## Point defects in crystals that contain aluminium: distance to the site's neighbours, maximum gap near the Fermi level and substitution energy

Please find below the distance to the site's neighbours, maximum gap near the Fermi level and substitution energy of 8 point defects in crystals that contain aluminium, which I calculated with r2SCAN in VASP.

```
crystal    crystal structure                      defect  mean distance to neighbours (Å)  max. gap near the Fermi level (eV)  substitution energy (eV)
Al4SbAsP2                R3m  Se-doped, cell of 32 atoms                             2.55                                0.84                     -0.69
Al5As3P2                 R3m  Pb-doped, cell of 30 atoms                             2.73                                0.89                      2.52
AlGa2InP4              P-42m  Ge-doped, cell of 32 atoms                             2.44                                1.21                      1.94
AlGaAsP                  R3m  Ge-doped, cell of 28 atoms                             2.43                                1.63                      2.30
AlBN2                  P-4m2  Si-doped, cell of 32 atoms                             1.74                                3.62                      2.40
YAlO3                   Imma  La-doped, cell of 40 atoms                             2.43                                4.84                      0.23
AlPO4                 C222_1  Si-doped, cell of 24 atoms                             1.62                                6.18                      5.25
Al2O3                   R-3c  Cl-doped, cell of 40 atoms                             2.22                                6.46                     10.55
```

The distance to the site's neighbours is largest for Pb-doped Al5As3P2 and smallest for Si-doped AlPO4, at 2.73 Å and 1.62 Å. Crystals with a larger maximum gap near the Fermi level tend, on the whole, to have a smaller distance to the site's neighbours. For Pb-doped Al5As3P2 and Se-doped Al4SbAsP2 the tendency is reversed. The maximum gap near the Fermi level is 0.89 eV for Pb-doped Al5As3P2 and 0.84 eV for Se-doped Al4SbAsP2, while the distance to the site's neighbours is 2.73 Å and 2.55 Å, so that the distance to the site's neighbours of Pb-doped Al5As3P2 is larger despite its larger maximum gap near the Fermi level. Of the crystals in the table, 3 contain arsenic. Their mean distance to the site's neighbours is 2.57 Å, while that of the others is 2.09 Å. All defects considered here are neutral. Their energies are given for atoms exchanged with the pure elements.